The table lists the Fermi velocity and formation energy of 6 crystals that contain bismuth, which we calculate with r2SCAN in VASP.

| crystal | structure | mean Fermi velocity (×10⁵ m/s) | formation energy (eV/atom) |
|---|---|---|---|
| InSnBi | I4mm | 10.64 | 0.1615 |
| AlInBi2 | Amm2 | 9.06 | 0.1111 |
| Ni2BiAs | P-6m2 | 5.95 | -0.0852 |
| MgBi | NiAs type | 7.16 | -0.1329 |
| Li2AgBi | Heusler | 6.77 | -0.3579 |
| LaLuBiP | R3m | 5.41 | -1.4011 |

The highest formation energy belongs to InSnBi, with 0.1615 eV/atom. At the other end, the formation energy of LaLuBiP is lowest, with -1.4011 eV/atom. The Fermi velocity mostly increases along with the formation energy: a higher formation energy usually comes with a higher Fermi velocity. The tendency does not hold for Ni2BiAs and MgBi. With a formation energy of -0.0852 eV/atom, Ni2BiAs exceeds MgBi (-0.1329 eV/atom) in this respect, but its Fermi velocity of 5.95 ×10⁵ m/s is lower than that of MgBi, which is 7.16 ×10⁵ m/s.